The volume per atom and shear modulus of 10 crystals that contain thallium were calculated with PBEsol in VASP and are gathered in the table that follows.

```
crystal                     volume per atom (Å³)  shear modulus (GPa)
TlAg (CsCl type)                            21.7                  2.9
Li2TlPb (Heusler)                           20.9                 13.6
GaTlAsP (Pmm2)                              24.7                 32.3
TlBiO3 (cubic perovskite)                   15.3                 56.6
TlHg (CsCl type)                            26.4                  2.4
InTlTeS4 (I-4)                              25.9                 12.4
MgZrTlIr (F-43m)                            18.0                 35.1
Tl2WCl6 (Fm-3m)                             25.1                  8.9
TlPbBr3 (cubic perovskite)                  39.5                  6.7
AlTlSe2 (I4/mcm)                            25.3                 16.7
```

There is a broad tendency for the shear modulus to move opposite to the volume per atom, so that a larger volume per atom mostly comes with a lower shear modulus. Compare InTlTeS4 with TlAg. The former has the larger volume per atom, 25.9 Å³ against 21.7 Å³, but its shear modulus is higher, 12.4 GPa against 2.9 GPa. No crystal here exceeds TlBiO3 in shear modulus, and none falls below TlHg, whose value of 2.4 GPa compares with 56.6 GPa for TlBiO3.